**Computed band gaps for a set of crystals of space group R3m that contain carbon**

Calculations with LAK in VASP supply the band gaps of the 6 crystals of space group R3m that contain carbon shown below. Structural relaxation preceded these calculations and was carried out with r2SCAN. It should be understood that the mean atomic mass follows from the formula and is not a calculated result.

| crystal | band gap (eV) | mean atomic mass (u) |
|---|---|---|
| TiSi4C5 | 1.4 | 22.03 |
| Nb3VC2N2 | 0.0 | 47.71 |
| ZrSi4C5 | 1.1 | 26.36 |
| HfNb2CrC4 | 0.0 | 58.04 |
| HfWSiC | 0.0 | 100.61 |
| HfSi4C5 | 1.6 | 35.09 |

As a rule, the band gap and the mean atomic mass move in opposite directions in this table, although individual crystals may depart from this. Compare HfSi4C5 and TiSi4C5: the band gap is larger for HfSi4C5 (1.6 eV against 1.4 eV), whereas the mean atomic mass of HfSi4C5 is higher (35.09 u against 22.03 u). This does not follow the tendency. Down one group of the periodic table, with all other elements unchanged, the band gap does not change in a single direction: TiSi4C5 1.4 eV, ZrSi4C5 1.1 eV, HfSi4C5 1.6 eV.